### Gap between filled and empty levels and maximum atomic spin moment in point defects in crystals that contain fluorine, calculated values

Below are 10 point defects in crystals that contain fluorine. The columns give their gap between filled and empty levels and maximum atomic spin moment. These values come from LDA calculations in GPAW 26.7.0. Before these calculations, the structures had been relaxed with PBE.

```
crystal,crystal structure,defect,gap between filled and empty levels (eV),max. spin moment of an atom (μB)
Na2LiF3,P-3m1,"Li vacancy, cell of 23 atoms",0.00,0.11
KSrCO3F,Amm2,"Bi-doped, +2% biaxial strain in the (11-20) plane, cell of 28 atoms",0.38,0.30
AlF3,ReO3 type,"Al vacancy, cell of 31 atoms",0.12,0.31
MgF2,rutile,"Ag-doped, +1.5% biaxial strain in the (001) plane, cell of 24 atoms",0.00,0.58
LiBiF6,R-3,"Hf-doped, cell of 32 atoms",0.00,0.11
LiF,rock salt,"F vacancy, cell of 31 atoms",1.00,0.03
KNaTiF6,F-43m,"Ba-doped, cell of 36 atoms",0.00,0.21
CaZnF4,I4_1/a,"Ca vacancy, cell of 23 atoms",0.03,0.18
AlTlF4,I4/mcm,"Ge-doped, cell of 24 atoms",0.10,0.29
LiPF6,R-3,"Sn-doped, +3% biaxial strain in the (0001) plane, cell of 32 atoms",0.00,0.06
```

There is no clear trend of the maximum atomic spin moment with the gap between filled and empty levels in this table.